**Table of band gaps for crystals of space group R3m that contain phosphorus**

The table lists band gaps for 15 crystals of space group R3m that contain phosphorus, calculated at the WC level with FLEUR. The crystal structures were relaxed beforehand with PBE. Unlike the other columns, the mean atomic mass follows directly from the formula.

\begin{tabular}{lrr}
\hline
crystal & mean atomic mass (u) & band gap (eV) \\
\hline
B2PN & 17 & 0.23 \\
Al2PN & 25 & 0.00 \\
AlGaPN & 35 & 0.00 \\
GaAlP2 & 40 & 1.49 \\
Al2AsP & 40 & 1.30 \\
InBP2 & 47 & 0.00 \\
AlInP2 & 51 & 1.28 \\
Al2SbP & 52 & 0.31 \\
Ga3InP4 & 56 & 0.77 \\
Ga5As2P3 & 59 & 0.69 \\
Ga2AsP & 61 & 0.62 \\
GaInAsP & 73 & 0.00 \\
Zr2Co2SbP & 76 & 1.03 \\
In2AsP & 84 & 0.00 \\
GaTlAsP & 95 & 0.00 \\
\hline
\end{tabular}

In this set, band gaps and mean atomic masses vary without any clear connection. The series Al2AsP 1.30 eV, Ga2AsP 0.62 eV, In2AsP 0.00 eV replaces one element by the next in its group, and the band gap decreases each time. Averaged over the 3 crystals that contain nitrogen, the band gap is 0.08 eV, compared with 0.62 eV for the rest.